Here you will find 13 crystals of four elements, each with its longitudinal speed of sound, maximum zone-centre phonon frequency without LO shift and Young's modulus as calculated in MACE at the MACE-MPA-0 level.

```
crystal	structure	longitudinal speed of sound (km/s)	max. phonon at Γ, no LO shift (cm⁻¹)	Young's modulus (GPa)
Ti2TaSiC2	P3m1	7.3	651.53	342
GaBPN	P3m1	6.5	593.71	150
ScInCdO4	R3m	5.6	540.35	96
BaHfSO2	P4/mmm	5.0	357.77	140
Mg2Zn3Se4S	R3m	4.5	331.69	58
In5As2P2N	R3m	4.3	510.14	64
AlGaBSb3	C222_1	4.3	400.56	66
ZnSiBi2O6	R3	3.9	680.73	70
MnZnCd2Te4	Cm	3.3	171.92	37
LaTaCoAu	Amm2	3.2	172.85	61
GaAgHg2Te4	I-42m	2.8	165.02	35
GdTlTeSe	R3m	2.7	134.80	45
Cs2AgSbI6	P4/mmm	2.3	119.12	19
```

- The highest maximum zone-centre phonon frequency without LO shift belongs to ZnSiBi2O6, and the lowest to Cs2AgSbI6.
- A higher maximum zone-centre phonon frequency without LO shift tends to come with a higher Young's modulus in this table.
- In5As2P2N and BaHfSO2 go against this: In5As2P2N has a maximum zone-centre phonon frequency without LO shift of 510.14 cm⁻¹ and BaHfSO2 one of 357.77 cm⁻¹, but the Young's modulus is 64 GPa for In5As2P2N and 140 GPa for BaHfSO2, so that of In5As2P2N is lower.
- Splitting the table helps here: 3 crystals contain tellurium, with a mean maximum zone-centre phonon frequency without LO shift of 157.25 cm⁻¹, against 435.85 cm⁻¹ for the others.